### Computed values for films that contain silver: mean nearest-neighbour distance and electron affinity

Listed here are 9 films that contain silver with their mean nearest-neighbour distance and electron affinity, all calculated with PBEsol using Quantum ESPRESSO.

| crystal | crystal structure | film | mean nearest-neighbour distance (Å) | electron affinity (eV) |
|---|---|---|---|---|
| Li3Mg4AgN4(101) | – | 12 Å, Ag at the surface | 2.11 | 3.104 |
| LaAgF4(11-20) | R-3m | 6.2 Å | 2.32 | 2.847 |
| Ag2CO3(001) | P2_1/m | 4.9 Å | 1.55 | 4.341 |
| AgReO4(001) | I4_1/a | 5.7 Å | 1.85 | 5.118 |
| Ag8SO3(111) | – | 11 Å, S at the surface | 2.08 | 4.577 |
| Li8Ag2O5(111) | – | 13 Å, Ag at the surface | 2.01 | 4.596 |
| InAgSeS(11-20) | R3m | 3.8 Å | 2.37 | 3.588 |
| Li2AgCl3(010) | Immm | 13.1 Å | 2.53 | 2.857 |
| Ag2O(111) | – | 11 Å, O at the surface | 2.04 | 4.663 |

There is a general tendency for a larger mean nearest-neighbour distance to be accompanied by a smaller electron affinity. Compare Ag2O(111) with Ag2CO3(001): the mean nearest-neighbour distance is 2.04 Å for Ag2O(111) and 1.55 Å for Ag2CO3(001), so larger for Ag2O(111), whereas the electron affinity of Ag2O(111), 4.663 eV, is larger than that of Ag2CO3(001), 4.341 eV.